# Table of crystals that contain tungsten with their mean nearest-neighbour distance and density

For 10 crystals that contain tungsten, the table gives mean nearest-neighbour distance and density. Everything in it was computed with r2SCAN in VASP 6.6.1.

| crystal | structure | mean nearest-neighbour distance (Å) | density (g/cm³) |
|---|---|---|---|
| AlW3Mo4 | P2 | 2.70 | 12.757 |
| WMo3N2 | C2/m | 2.12 | 11.387 |
| W5Mo2C7 | Cm | 2.20 | 13.577 |
| NiWPb2O6 | I4/m | 2.08 | 9.967 |
| NbW2C3 | P3m1 | 2.01 | 10.503 |
| MgCdWGeO6 | R3 | 1.95 | 6.542 |
| Ta2Co9W | R3m | 2.46 | 12.930 |
| W3Si4Ge2 | Cm | 2.60 | 10.688 |
| Ta5WN3 | Cm | 2.13 | 15.863 |
| RhW | P4/mmm | 2.73 | 16.358 |

Of all the crystals listed, RhW has the largest mean nearest-neighbour distance and MgCdWGeO6 the smallest mean nearest-neighbour distance: 2.73 Å and 1.95 Å, respectively. Going up in density, the mean nearest-neighbour distance mostly goes up as well: a higher density tends to come with a larger mean nearest-neighbour distance. Ta5WN3 and AlW3Mo4 go against it. The density of Ta5WN3 is higher than that of AlW3Mo4 (15.863 g/cm³ and 12.757 g/cm³), but the mean nearest-neighbour distance of Ta5WN3 is smaller: 2.13 Å compared with 2.70 Å. Compare NbW2C3 (density 10.503 g/cm³, mean nearest-neighbour distance 2.01 Å) with W3Si4Ge2 (density 10.688 g/cm³, mean nearest-neighbour distance 2.60 Å): close in the first, clearly apart in the second.